# Hafnium-doped crystals: distance to the site's neighbours, maximum gap near the Fermi level and substitution energy

The distance to the site's neighbours, maximum gap near the Fermi level and substitution energy given here for 7 hafnium-doped crystals come from PBEsol calculations in the unnamed code.

```
crystal    crystal structure                      defect  mean distance to neighbours (Å)  max. gap near the Fermi level (eV)  substitution energy (eV)
CuInS2                 I-42d  Hf-doped, cell of 32 atoms                           2.4188                               0.227                     -0.88
Y3Sc2InN6               P3m1  Hf-doped, cell of 36 atoms                           2.2373                               0.343                     -0.71
YSc2InN4              I4/mmm  Hf-doped, cell of 32 atoms                           2.2656                               0.554                      0.07
ScPtSb          half-Heusler  Hf-doped, cell of 48 atoms                           2.6889                               0.693                      1.42
YScIn2N4                R-3m  Hf-doped, cell of 32 atoms                           2.2374                               1.820                      1.04
TaNO                  P2_1/c  Hf-doped, cell of 24 atoms                           2.1560                               1.913                      0.32
LaTaO4                Cmc2_1  Hf-doped, cell of 24 atoms                           2.5086                               3.467                      1.60
```

- A larger maximum gap near the Fermi level tends to go with a higher substitution energy.
- Hf-doped TaNO and Hf-doped ScPtSb run against the tendency. Hf-doped TaNO has the larger maximum gap near the Fermi level, 1.913 eV against 0.693 eV, yet the lower substitution energy, 0.32 eV against 1.42 eV.
- Averaged over the 4 crystals that contain indium, the maximum gap near the Fermi level is 0.736 eV. Over the others it is 2.024 eV.
- Hf-doped LaTaO4 has the largest maximum gap near the Fermi level in the table (3.467 eV), Hf-doped CuInS2 the smallest maximum gap near the Fermi level (0.227 eV).

Each defect is neutral, and its energy is for exchange of atoms with the pure elements.